### The band gap, mean nearest-neighbour distance, formation energy and effective electron mass of crystals that contain nitrogen as calculated

The table below lists 16 crystals that contain nitrogen together with their band gap, mean nearest-neighbour distance, formation energy and effective electron mass, all of which were calculated with rVV10 in the unnamed plane-wave code.

| crystal | band gap (eV) | mean nearest-neighbour distance (Å) | formation energy (eV/atom) | electron mass (mₑ) |
|---|---|---|---|---|
| AlGaBN3 (P-3m1) | 1.416 | 1.7429 | −0.22 | 0.331 |
| InB2PN2 (Cm) | 0.462 | 1.6485 | −0.19 | 0.381 |
| Al3B4N7 (Cm) | 2.760 | 1.5304 | −0.98 | 0.470 |
| AlB2PN2 (Cm) | 1.438 | 1.6021 | −0.59 | 0.471 |
| AlB2AsN2 (Cm) | 1.160 | 1.6179 | −0.44 | 0.483 |
| ScB2N3 (Fmm2) | 0.991 | 1.5552 | −1.11 | 0.558 |
| NaCNO (Cm) | 4.250 | 1.5067 | −1.03 | 0.649 |
| ZnCdC2N4 (P-3m1) | 2.072 | 1.5036 | −0.03 | 0.667 |
| B6PN5 (R32) | 1.816 | 1.5043 | −0.85 | 0.709 |
| Na2C2SN2O (Pm) | 3.487 | 1.5474 | −0.72 | 0.757 |
| Al2GaB3N6 (P-6m2) | 0.876 | 1.6780 | −0.30 | 0.809 |
| HgH4C3Br2N (P-1) | 2.247 | 1.5409 | −0.28 | 1.144 |
| TeH5C5N3 (P-1) | 1.021 | 1.2196 | 0.05 | 1.289 |
| AgNO2 (Imm2) | 1.218 | 1.5196 | −0.21 | 1.648 |
| H5C5N3O (P-1) | 2.143 | 1.1548 | −0.22 | 2.113 |
| ZnH10C10Br4N2 (P2_1/c) | 1.655 | 1.3497 | −0.32 | 3.930 |

As a tendency, the crystals whose mean nearest-neighbour distance is larger show a smaller effective electron mass, even if a few do not fit. Al2GaB3N6 and Al3B4N7 run against this tendency. Al2GaB3N6 has the larger mean nearest-neighbour distance (1.6780 Å against 1.5304 Å), while its effective electron mass of 0.809 mₑ is larger than the 0.470 mₑ of Al3B4N7. ZnH10C10Br4N2 stands out with an effective electron mass of 3.930 mₑ, the largest in the table, while the effective electron mass of AlGaBN3, at 0.331 mₑ, is the smallest.